The table below gives the net spin moment per atom outside the frozen 4f shells and volume per atom of 7 crystals that contain sulfur, calculated with PBE in VASP.

```
crystal             net moment per atom, without frozen 4f (μB)  volume per atom (Å³)
Ba3ErVS6 (R-3c)                                           0.182                 25.60
Ba3DyFeS6 (R-3c)                                          0.091                 25.05
BaNd2MnS5 (I4/mcm)                                        0.000                 23.76
BaSm2FeS5 (I4/mcm)                                        0.444                 22.78
Nd6MnSi2S14 (P3)                                          0.217                 22.51
Ho2NiS4 (Pnma)                                            0.188                 20.24
Er3GaCoS7 (P6_3)                                          0.083                 19.85
```

The largest volume per atom in the table belongs to Ba3ErVS6, at 25.60 Å³, and the smallest to Er3GaCoS7, at 19.85 Å³. Within this set of crystals, the volume per atom cannot be read off from the net spin moment per atom outside the frozen 4f shells. Averaged over the 4 crystals that contain barium, the volume per atom is 24.30 Å³. For the others the mean is 20.87 Å³.